Point defects in crystals that contain aluminium: maximum atomic spin moment and maximum gap near the Fermi level

The workflow computed maximum atomic spin moment and maximum gap near the Fermi level for 6 point defects in crystals that contain aluminium. It used PBE+D3 as the method and GPAW as the program. The results are collected in the following table. The calculations start from structures that had already been relaxed with PBEsol.

<table>
<tr><th>crystal</th><th>crystal structure</th><th>defect</th><th>max. spin moment of an atom (μB)</th><th>max. gap near the Fermi level (eV)</th></tr>
<tr><td>AlN</td><td>wurtzite</td><td>C-doped, +0.75% biaxial strain in the (0001) plane, cell of 36 atoms</td><td>0.176</td><td>3.349</td></tr>
<tr><td>LuAl3O6</td><td>R3</td><td>Hg-doped, cell of 40 atoms</td><td>0.125</td><td>3.601</td></tr>
<tr><td>AlGaO3</td><td>R3</td><td>Ga vacancy (6-fold site), cell of 39 atoms</td><td>0.183</td><td>3.878</td></tr>
<tr><td>Al3GaO6</td><td>R3</td><td>Al vacancy (site 3 of 3), cell of 39 atoms</td><td>0.247</td><td>4.593</td></tr>
<tr><td>Al2O3</td><td>R-3c</td><td>Al vacancy, cell of 39 atoms</td><td>0.258</td><td>5.801</td></tr>
<tr><td>LiAlO2</td><td>R-3m</td><td>Al vacancy, cell of 27 atoms</td><td>0.242</td><td>6.308</td></tr>
</table>

For the Al vacancy in Al2O3, the maximum atomic spin moment is 0.258 μB. No other crystal in the table reaches this value. At the other end, Hg-doped LuAl3O6 has the smallest maximum atomic spin moment, 0.125 μB. Crystals with a larger maximum atomic spin moment mostly have a larger maximum gap near the Fermi level as well. C-doped AlN and Hg-doped LuAl3O6 are an example of an exception. Although the maximum atomic spin moment of C-doped AlN is larger, at 0.176 μB against 0.125 μB, its maximum gap near the Fermi level is smaller, at 3.349 eV against 3.601 eV.